For this exercise we computed the degree of spin polarisation near the Fermi level and net spin moment per atom of 16 crystals of space group R3 with r2SCAN, using VASP 6.6.1, and collected the results in the following table. Before these calculations, all structures were relaxed with a different method, PBEsol. Only the mean atomic mass stands apart here, as it is obtained from the formula and not from the calculations.

```
crystal     degree of spin polarisation (%)  net moment per atom (μB)  mean atomic mass (u)
LaInNi2O6                               100                     0.200                 46.71
Cr2GaCuSe6                               51                     0.440                 71.11
LaFe2RuO6                               100                     0.100                 44.77
Co3RuSi3Ge                               57                     0.153                 54.34
Co3MoGe4                                 37                     0.357                 70.41
ScFe2RuO6                                97                     0.099                 35.37
GaCo4Ge3                                 19                     0.383                 65.42
ScTi2BiO6                                93                     0.198                 44.57
FeRuSb2O6                                68                     0.407                 49.64
MnCo3Si3Pb                               53                     0.302                 65.40
ZnCo4Ge3                                 40                     0.294                 64.88
Mn3MoGe4                                  4                     1.000                 68.91
Li2IrMoO6                                94                     0.100                 39.80
V2AlGaO6                                100                     0.400                 29.46
InCo4Ge3                                 51                     0.380                 71.06
Co3RuSi4                                 64                     0.141                 48.78
```

If you plot the mean atomic mass against the degree of spin polarisation near the Fermi level, most points follow a falling trend, so a higher degree of spin polarisation near the Fermi level usually means a lower mean atomic mass. Not every pair follows the trend. Compare Cr2GaCuSe6 and GaCo4Ge3: the degree of spin polarisation near the Fermi level is 51 % for Cr2GaCuSe6 and 19 % for GaCo4Ge3, while the mean atomic mass is 71.11 u and 65.42 u, so here the mean atomic mass is higher for the crystal whose degree of spin polarisation near the Fermi level is higher. Grouping the crystals gives the following means for the degree of spin polarisation near the Fermi level: 93 % for the 7 that contain oxygen, and 42 % for the remainder.